## Crystals that contain aluminium: effective electron mass and effective hole mass

We calculated the effective electron mass and effective hole mass of 10 crystals that contain aluminium with LDA, using CP2K 2026.2. The results are summarized in the table.

| crystal | structure | electron mass (mₑ) | hole mass (mₑ) |
|---|---|---|---|
| ScAlSnPbO6 | R3 | 1.180 | 1.7 |
| AlGaO3 | R3c | 0.348 | 1.4 |
| YScAl2N4 | R-3m | 0.311 | 0.5 |
| Al4Te2SeS | P31m | 0.516 | 0.3 |
| AlGaIn2N4 | Cm | 0.128 | 0.3 |
| Al4As3P | Amm2 | 0.358 | 0.3 |
| AlGa4P5 | R3m | 0.383 | 0.2 |
| GaAlAs2 | Cm | 0.082 | 0.2 |
| GaAlSb2 | Cm | 0.078 | 0.1 |
| AlGa2SbAs2 | Cm | 0.048 | 0.1 |

The effective electron mass ranges from 0.048 mₑ for AlGa2SbAs2 to 1.180 mₑ for ScAlSnPbO6. As a rule, the effective electron mass is larger where the effective hole mass is larger, though the trend is not strict. For AlGaO3 and Al4Te2SeS, the relation is reversed. The effective hole mass of AlGaO3 is larger (1.4 mₑ against 0.3 mₑ), but its effective electron mass is smaller (0.348 mₑ against 0.516 mₑ).